For 8 boron vacancies in crystals that contain boron, the density of states near the Fermi level and outward shift of the neighbours given below were calculated with PBE using GPAW 26.7.0.

```
crystal    crystal structure                                     defect  DOS within 0.4 eV of the Fermi level (states/eV per atom)  mean outward shift of neighbours (Å)
GaBBi2                  P3m1                B vacancy, cell of 35 atoms                                                        0.2                                 -0.13
WB2                 P6_3/mmc  B vacancy (site 1 of 3), cell of 47 atoms                                                        0.3                                  0.01
YB4                   P4/mbm  B vacancy (site 1 of 3), cell of 39 atoms                                                        0.2                                  0.03
HfB2                  P6/mmm                B vacancy, cell of 23 atoms                                                        0.2                                  0.04
ZrB2                  P6/mmm                B vacancy, cell of 23 atoms                                                        0.3                                  0.07
LaB4C2                  Amm2  B vacancy (5-fold site), cell of 27 atoms                                                        0.1                                  0.08
LaAl2Ru2B             P4/mmm                B vacancy, cell of 23 atoms                                                        0.6                                  0.08
LiGeB4                  Pmmm  B vacancy (site 1 of 2), cell of 23 atoms                                                        0.2                                  0.28
```

Among these crystals, the B vacancy in GaBBi2 has the smallest outward shift of the neighbours, -0.13 Å, while that of the B vacancy in LiGeB4 is largest, 0.28 Å. The density of states near the Fermi level and the outward shift of the neighbours vary here without a clear connection.